Below you will find 17 crystals of space group R3m that contain carbon, together with their formation energy and elastic constant C13. These numbers were calculated using SevenNet and SevenNet-0.

```
crystal    formation energy (eV/atom)  C13 (GPa)
Si7GeC8                        -0.192       94.7
Si6GeSnC6                       0.098      105.3
HfTaSiC                        -0.717      144.3
Si4GeSnC4                       0.210       94.7
K5AuCO                         -0.021       -0.2
ZrCrCN                         -0.684      111.7
Si6GeC7                        -0.176       91.5
ZrTaSiC                        -0.692      135.6
SiSnC2                          0.410       97.0
Al2TeC                         -0.009       12.7
TaSi7C8                        -0.244      112.0
TaSi4C5                        -0.223      119.5
Mg2Cu2CO                       -0.077       61.0
GeSnCO                          0.011       59.1
Si3SnC4                         0.890        2.6
Si3GeSnC3                       0.258       82.7
TiRuCN                         -0.508      208.2
```

Of the crystals in the table, Si3SnC4 has the highest formation energy, at 0.890 eV/atom, and HfTaSiC has the lowest, at -0.717 eV/atom. There is a tendency here: the higher the elastic constant C13, the lower the formation energy. It does not hold for every pair. Compared with K5AuCO, SiSnC2 has the higher elastic constant C13 (97.0 GPa against -0.2 GPa), yet its formation energy of 0.410 eV/atom is higher than the -0.021 eV/atom of K5AuCO. The same thing happens with Si6GeSnC6 and Si6GeC7. Although Si6GeSnC6 has a higher elastic constant C13 than Si6GeC7 (105.3 GPa versus 91.5 GPa), its formation energy is higher (0.098 eV/atom versus -0.176 eV/atom). If we pick out the 6 crystals that contain tin, their average formation energy is 0.313 eV/atom. For the others, it is -0.322 eV/atom.